**Data set: crystals that contain oxygen and their band gap, mean nearest-neighbour distance, formation energy and density**

The table lists 9 crystals that contain oxygen together with their band gap, mean nearest-neighbour distance, formation energy and density. All values were calculated with PBEsol in GPAW.

```
crystal     structure  band gap (eV)  mean nearest-neighbour distance (Å)  formation energy (eV/atom)  density (g/cm³)
BaSrHfTiO6       Pmm2            2.5                               2.1128                      -3.291            6.819
Sc2HfGeO7          Cm            4.4                               1.8873                      -3.012            5.079
BaY2CuO5         Immm            0.0                               2.2123                      -2.748            6.291
KTi2AlO6         Pmm2            3.2                               1.8584                      -2.712            3.207
HfSi2SnO8       I-4m2            2.9                               1.7206                      -2.675            6.163
TiSi2SnO8          P3            3.6                               1.7083                      -2.432            2.508
BaSrGe2O6      P4/mmm            0.0                               2.0810                      -2.263            6.693
SiSn3O8          Immm            1.5                               1.9060                      -1.926            6.425
HfGe4SnO8        P2/m            1.5                               2.0002                      -1.745            5.951
```

A tendency appears when we sort by the mean nearest-neighbour distance. As the mean nearest-neighbour distance becomes larger, the band gap mostly becomes smaller. An example against the trend is Sc2HfGeO7 compared with HfSi2SnO8. With 1.8873 Å against 1.7206 Å, Sc2HfGeO7 has the larger mean nearest-neighbour distance. Its band gap, however, is larger: 4.4 eV against 2.9 eV. Consider only the 3 crystals that contain barium. Their mean band gap comes to 0.8 eV. The remaining crystals give a mean of 2.9 eV. Compare Sc2HfGeO7 and SiSn3O8. Their mean nearest-neighbour distances are nearly equal, 1.8873 Å and 1.9060 Å. Their band gaps differ clearly, 4.4 eV against 1.5 eV.